Table of minimum direct gap and electron affinity for films with (110) faces

The table lists the minimum direct gap and electron affinity of 8 films with (110) faces, calculated with HSEsol in VASP. All structures had first been relaxed with PBEsol.

| crystal | crystal structure | film | minimum direct gap (eV) | electron affinity (eV) |
|---|---|---|---|---|
| TiO2(110) | I4_1/amd | 6.7 Å | 3.683 | 3.89 |
| SiS2(110) | I-42d | 13.6 Å | 3.503 | 4.09 |
| SiGe(110) | zinc blende | 9.8 Å, H-capped | 1.651 | 3.30 |
| CaCl2(110) | fluorite | 9.4 Å | 5.808 | 1.43 |
| SiO2(110) | I-42d | 5.3 Å | 5.942 | 2.87 |
| ZnSnSb2(110) | I-42d | 8.9 Å | 1.065 | 4.40 |
| NaI(110) | rock salt | 4.5 Å | 4.437 | 2.11 |
| In3As2P(110) | C222_1 | 11.4 Å | 1.577 | 3.85 |

On the whole, the minimum direct gap fell as the electron affinity rose, though not in every case. This did not hold for TiO2(110) and SiGe(110). TiO2(110) had a larger electron affinity (3.89 eV, against 3.30 eV for SiGe(110)), and yet its minimum direct gap was larger: 3.683 eV against 1.651 eV. A further exception appeared when SiS2(110) was compared with In3As2P(110). Despite the larger electron affinity of SiS2(110) (4.09 eV, against 3.85 eV for In3As2P(110)), the minimum direct gap of SiS2(110) came out larger: 3.503 eV for SiS2(110) and 1.577 eV for In3As2P(110).